What follows are the calculated band gaps of 10 crystals that contain bromine. The method was LDA, and the program was GPAW. The crystal structures were relaxed beforehand with PBE. The mean atomic mass needs no simulation. Each formula determines it.

\begin{tabular}{lrr}
\hline
crystal & band gap (eV) & mean atomic mass (u) \\
\hline
ZnCdPBr (Cm) & 0.000 & 72 \\
Nb3As3IBr2 (Cm) & 0.000 & 88 \\
Cs2ZrBr2F4 (P4/mmm) & 0.000 & 66 \\
Ag2IBr (P4/mmm) & 0.276 & 106 \\
NaSnBr2F (P4/mmm) & 0.360 & 64 \\
Ag2IBr (Imm2) & 0.371 & 106 \\
NaSnBr2Cl (P4/mmm) & 0.409 & 67 \\
Cs4NbBiBr4Cl8 (C2/m) & 0.514 & 80 \\
K2PtBr6 (Fm-3m) & 0.953 & 84 \\
Cs6Br4O (R-3c) & 1.598 & 103 \\
\hline
\end{tabular}

Knowing the mean atomic mass of a crystal here says little about its band gap.